**Calculated Fermi velocity and density of states near the Fermi level of crystals that contain copper**

Here the calculated Fermi velocity and density of states near the Fermi level are shown for 10 crystals that contain copper. The values come from LDA calculations carried out in GPAW. The calculations start from structures that were relaxed earlier with rev-vdW-DF2. The mean atomic mass in the table is not a result of the calculations. It follows directly from the chemical formula.

```
crystal,mean Fermi velocity (×10⁵ m/s),DOS within 0.2 eV of the Fermi level (states/eV per atom),mean atomic mass (u)
MgCuO2 (P4mm),6.4,0.178,30.0
GaCuO2 (R3m),1.7,0.369,41.3
CuBiS2 (P3m1),3.8,0.516,84.2
CuO (P4/nmm),4.8,0.489,39.8
CrCuIN (R3m),2.4,0.573,64.1
GaCuO2 (P4mm),5.3,0.349,41.3
FeCuTeSe (Pmm2),2.6,0.830,81.5
CuCl2 (R-3m),1.5,1.165,44.8
Cu2AsCl (P4mm),4.8,0.329,59.4
CuO (wurtzite),2.3,1.140,39.8
```

The density of states near the Fermi level ranges from 0.178 states/eV per atom for MgCuO2 to 1.165 states/eV per atom for CuCl2. The density of states near the Fermi level mostly runs against the Fermi velocity, so that a higher Fermi velocity tends to come with a lower density of states near the Fermi level. GaCuO2 (R3m) and FeCuTeSe are one counterexample. The Fermi velocity of FeCuTeSe (2.6 ×10⁵ m/s) is higher than that of GaCuO2 (R3m) (1.7 ×10⁵ m/s), but the density of states near the Fermi level of FeCuTeSe (0.830 states/eV per atom) is higher than that of GaCuO2 (R3m) (0.369 states/eV per atom).